### Calculated band gap and formation energy of crystals that contain lithium

This table gives calculated band gap and formation energy for 14 crystals that contain lithium. The calculations used LDA and were run in ABINIT. The mean atomic mass is set by the formula alone, not by the calculations.

| crystal | structure | band gap (eV) | formation energy (eV/atom) | mean atomic mass (u) |
|---|---|---|---|---|
| Li4Al3GaC4 | P-43m | 1.032 | -0.1438 | 18.87 |
| LiBS2 | P3m1 | 0.675 | -0.6650 | 20.47 |
| LiAlSi | half-Heusler | 0.000 | -0.2459 | 20.67 |
| LiCl | zinc blende | 5.914 | -2.0035 | 21.20 |
| Li4TeSeO6 | P1 | 3.113 | -1.7766 | 27.53 |
| LiBeAs | P4/nmm | 0.925 | -0.5206 | 30.29 |
| Li2TeO3 | Cc | 2.589 | -1.7759 | 31.58 |
| RbLiO | P6_3/mmc | 2.564 | -1.5376 | 36.14 |
| Li2CuGe | F-43m | 0.000 | -0.3772 | 37.51 |
| Li2TaNbO6 | Fm-3m | 1.994 | -2.8113 | 38.37 |
| Li3ScPd4 | Im-3m | 0.000 | -0.5937 | 61.43 |
| LiBTe2 | P3m1 | 0.000 | 0.0385 | 68.24 |
| LiSc3Pd4 | Im-3m | 0.000 | -0.8028 | 70.94 |
| Li2AuSn | F-43m | 0.000 | -0.5972 | 82.39 |

Ordering the crystals by rising band gap puts them roughly in order of falling formation energy. Compare Li4Al3GaC4 and LiSc3Pd4. The band gap is 1.032 eV for Li4Al3GaC4 and 0.000 eV for LiSc3Pd4, so Li4Al3GaC4 has the larger band gap. Still, its formation energy of -0.1438 eV/atom is higher than the -0.8028 eV/atom of LiSc3Pd4. Crystals that contain oxygen (4 of them) average -1.9754 eV/atom in formation energy, against -0.5911 eV/atom for the remainder.